Below are change in volume per atom and distance to the site's neighbours of 10 tin-doped crystals. None of the values is measured. They were computed in UPET with PET-OMAD-S.

```
crystal,crystal structure,defect,change in volume (%),mean distance to neighbours (Å)
Al2Ni,CdI2 type,"Sn-doped, cell of 27 atoms",2.54,2.57
AlGaAsN,P3m1,"Sn-doped, cell of 36 atoms",2.46,2.51
ZrHfGa3Au,R3m,"Sn-doped, cell of 24 atoms",1.90,2.75
AlIr,CsCl type,"Sn-doped, cell of 32 atoms",1.89,2.65
GaAs,Cmc2_1,"Sn-doped, +1% biaxial strain in the (10-10) plane, cell of 32 atoms",0.87,2.61
Zn2CdO3,P3m1,"Sn-doped, cell of 24 atoms",0.67,2.15
In6SbAsP4,C222,"Sn-doped, cell of 24 atoms",0.32,2.63
ZrC,P6_3mc,"Sn-doped, cell of 36 atoms",0.26,2.20
GaAlSb2,I-42d,"Sn-doped, cell of 32 atoms",0.24,2.62
GaInSb2,R3m,"Sn-doped, cell of 28 atoms",0.20,2.81
```

At the top of the distance to the site's neighbours range is Sn-doped GaInSb2, with 2.81 Å. At the bottom is Sn-doped Zn2CdO3, with 2.15 Å. In this set, the change in volume per atom does not follow the distance to the site's neighbours in any clear way. Sn-doped AlIr and Sn-doped In6SbAsP4 have nearly the same distance to the site's neighbours: 2.65 Å and 2.63 Å. Their changes in volume per atom differ clearly: 1.89 % and 0.32 %.